Maximum atomic spin moment and maximum gap near the Fermi level of point defects in crystals that contain magnesium

We report the maximum atomic spin moment and maximum gap near the Fermi level of 7 point defects in crystals that contain magnesium, calculated at the LDA level with SIESTA 5.4.2. The geometries used here come from earlier relaxations with r2SCAN.

```
crystal,crystal structure,defect,max. spin moment of an atom (μB),max. gap near the Fermi level (eV)
MgSe,rock salt,"Mg vacancy, cell of 53 atoms",0.0,1.9
Mg2CdHgTe4,Pm,"Mg vacancy (site 1 of 2), cell of 31 atoms",0.0,0.8
MgAl4CdO8,F-43m,"Mg-on-Al antisite, cell of 28 atoms",0.1,3.7
MgH2,rutile,"Mg vacancy, cell of 47 atoms",0.2,2.9
MgS,P6_3mc,"Cu-doped, cell of 32 atoms",0.4,2.7
MgSiO3,R3c,"Si vacancy, cell of 39 atoms",0.5,5.4
Mg2HfGeO6,R3,"Ge vacancy, cell of 39 atoms",0.6,3.5
```

- As a general tendency, the maximum atomic spin moment is larger in crystals whose maximum gap near the Fermi level is larger.
- Compare the Mg-on-Al antisite in MgAl4CdO8 and Cu-doped MgS: the maximum gap near the Fermi level is larger for the Mg-on-Al antisite in MgAl4CdO8 (3.7 eV against 2.7 eV), while the maximum atomic spin moment of the Mg-on-Al antisite in MgAl4CdO8 is smaller (0.1 μB against 0.4 μB).
- On average, the maximum gap near the Fermi level is 4.2 eV for the 3 crystals that contain oxygen and 2.1 eV for the others.
- In this set, the maximum gap near the Fermi level spans 0.8 eV (the Mg vacancy in Mg2CdHgTe4) to 5.4 eV (the Si vacancy in MgSiO3).